## Calculated densities of states near the Fermi level for crystals that contain sulfur

Listed here are 17 crystals that contain sulfur together with their densities of states near the Fermi level. The values were computed with LDA in the unnamed plane-wave code. Unlike the other columns, the mean atomic mass was not calculated but derived from the formula.

```
crystal,structure,DOS within 0.2 eV of the Fermi level (states/eV per atom),mean atomic mass (u)
Pt2Se3S,P3m1,0.22,109.86
Ru2SbS,Pmm2,0.54,88.99
Cd3TeS2,I4/mmm,0.16,88.16
CsTiSeS,Pmm2,0.81,72.95
ReSnS4,P-6m2,0.37,72.19
NbReS4,P-6m2,0.75,67.89
ZrReS4,P-6m2,0.58,67.61
NbS,NiAs type,0.64,62.48
Ru2SN,Pmm2,0.56,62.05
GeSeS,P2/m,0.17,61.22
NbSbS4,Cmmm,0.31,57.15
GaAgSO,R3m,0.12,56.41
TaVS5,Pmm2,0.31,56.03
Fe2SeS,P-6m2,0.94,55.68
NbMoS4,P-6m2,0.42,52.85
SrCuSO,Pm,0.37,49.81
KTiSeS,Pmm2,0.75,49.50
```

Among these crystals the density of states near the Fermi level is highest for Fe2SeS (0.94 states/eV per atom) and lowest for GaAgSO (0.12 states/eV per atom). A plot of the density of states near the Fermi level against the mean atomic mass for these crystals would show no clear trend. Ru2SN and GeSeS have nearly the same mean atomic mass (62.05 u and 61.22 u) but clearly different values of density of states near the Fermi level (0.56 states/eV per atom and 0.17 states/eV per atom).